Each of the 11 crystals of space group R3 that contain oxygen in the table was calculated with WC in GPAW, and the table gives the resulting formation energy, lattice parameter a and band gap.

| crystal | formation energy (eV/atom) | a (Å) | band gap (eV) |
|---|---|---|---|
| ScAlGaInO6 | -2.520 | 5.176 | 3.122 |
| HfZn2GeO6 | -2.119 | 5.146 | 2.988 |
| ScIn3O6 | -2.106 | 5.454 | 2.153 |
| Li2NbVO6 | -2.467 | 5.067 | 2.579 |
| ScGaIn2O6 | -2.163 | 5.347 | 2.327 |
| YGa2InO6 | -2.209 | 5.356 | 2.336 |
| Na2TaNbO6 | -2.636 | 5.495 | 2.698 |
| Li2NbBiO6 | -1.939 | 5.239 | 1.616 |
| ScAlGa2O6 | -2.602 | 5.046 | 3.556 |
| ScGa3O6 | -2.317 | 5.111 | 3.170 |
| ScAl2InO6 | -2.813 | 5.113 | 3.481 |

The largest lattice parameter a in the table belongs to Na2TaNbO6 (5.495 Å), the smallest to ScAlGa2O6 (5.046 Å). As a rule, though not without exceptions, the lattice parameter a is smaller for crystals whose band gap is larger.

The tendency does not hold for Na2TaNbO6 and Li2NbBiO6. Although the band gap of Na2TaNbO6 is larger (2.698 eV compared with 1.616 eV), its lattice parameter a of 5.495 Å is larger than the 5.239 Å of Li2NbBiO6. The mean lattice parameter a is 5.112 Å for the 3 crystals that contain aluminium and 5.277 Å for all other entries. The band gaps obtained with WC are usually somewhat smaller than the measured ones.